### Computed volume per atom, effective hole mass and minimum direct gap of crystals that contain calcium

We consider 7 crystals that contain calcium. Their volume per atom, effective hole mass and minimum direct gap were computed in CP2K at the LDA level and are listed below.

| crystal | volume per atom (Å³) | hole mass (mₑ) | minimum direct gap (eV) |
|---|---|---|---|
| CaHgSO (P6_3mc) | 18.954 | 0.35 | 0.691 |
| CaInAsO (P6_3mc) | 20.350 | 0.20 | 0.769 |
| Ca5S4O (I4/mmm) | 20.355 | 0.49 | 1.968 |
| Ca5SeS4 (C2/m) | 22.411 | 0.47 | 2.557 |
| Ca2IBr3 (P-6m2) | 39.265 | 2.22 | 3.215 |
| Ca3ZnO4 (R-3m) | 12.139 | 0.84 | 3.531 |
| CaH2O2 (P-3m1) | 9.961 | 1.10 | 4.228 |

The effective hole mass reaches its maximum for Ca2IBr3 and its minimum for CaInAsO. The two values are 2.22 mₑ and 0.20 mₑ. Crystals with a larger minimum direct gap tend to have a larger effective hole mass as well. The rule is not strict. Not every pair follows this. CaInAsO has a minimum direct gap of 0.769 eV, and CaHgSO one of 0.691 eV. The effective hole mass of CaInAsO is smaller, however, at 0.20 mₑ compared with 0.35 mₑ.